### Calculated volume per atom and density of states near the Fermi level for crystals that contain boron

For 7 crystals that contain boron, the volume per atom and density of states near the Fermi level were computed at the PBEsol level with GPAW. The values are given in the table. The column for mean atomic mass followed from the composition alone and did not depend on the calculations.

```
crystal     structure  volume per atom (Å³)  mean atomic mass (u)  DOS within 0.2 eV of the Fermi level (states/eV per atom)
NaAgB2Te4        I422                22.281                 82.86                                                       0.09
InBAs2            R3m                20.345                 68.87                                                       0.13
GaB3Sb2As2       P3m1                17.898                 61.94                                                       0.06
ScCo3B2        P6/mmm                 9.977                 40.56                                                       0.52
TiB              Cmcm                10.395                 29.34                                                       0.53
VBC2             P3m1                 8.761                 21.44                                                       0.46
BN            WC type                 5.780                 12.41                                                       0.21
```

The mean atomic mass tended to rise with the volume per atom. The comparison of TiB with ScCo3B2 ran counter to this: a volume per atom of 10.395 Å³ against 9.977 Å³ came with a mean atomic mass of 29.34 u against 40.56 u, so the mean atomic mass of TiB was lower. The calculations placed NaAgB2Te4 at the top of the range in volume per atom, with 22.281 Å³, and BN at the bottom, with 5.780 Å³.